### Calculated values for crystals of three elements, mean nearest-neighbour distance and density

Using rev-vdW-DF2 in VASP, we computed the mean nearest-neighbour distance and density of 10 crystals of three elements. The table summarizes what came out. Note for newcomers: the mean atomic mass column comes from the chemical formula, not from the calculations.

| crystal | structure | mean nearest-neighbour distance (Å) | mean atomic mass (u) | density (g/cm³) |
|---|---|---|---|---|
| Pt8Te7Se | R3m | 2.584 | 158.30 | 11.54 |
| BiSI | Pnma | 2.831 | 122.65 | 6.63 |
| HgGeSe | P3m1 | 2.781 | 117.40 | 7.59 |
| In2SbBr | P-6m2 | 2.901 | 107.83 | 5.24 |
| PbSnS2 | Pmn2_1 | 2.695 | 97.51 | 6.34 |
| MoTeS | R3m | 2.529 | 85.20 | 6.73 |
| SiPbC2 | Pmm2 | 1.902 | 64.83 | 6.82 |
| CuSnO2 | Imma | 2.024 | 53.56 | 5.19 |
| CrWO6 | P4/n | 1.729 | 41.48 | 5.35 |
| CrPS4 | C2/m | 2.116 | 35.20 | 2.94 |

Sorting by mean atomic mass and by density gives broadly similar orders, since crystals with a higher mean atomic mass tend to have a higher density. When In2SbBr and SiPbC2 are compared, the tendency is reversed: In2SbBr has the higher mean atomic mass, 107.83 u against 64.83 u, yet its density is lower, 5.24 g/cm³ against 6.82 g/cm³. In2SbBr is the less dense of the two even though its atoms are heavier. The reason is that they take up more room: the volume per atom is 34.137 Å³ for In2SbBr against 15.783 Å³ for SiPbC2. Density is mean atomic mass divided by volume per atom, so the extra volume more than cancels the extra mass. The highest density in the table belongs to Pt8Te7Se, and the lowest density belongs to CrPS4.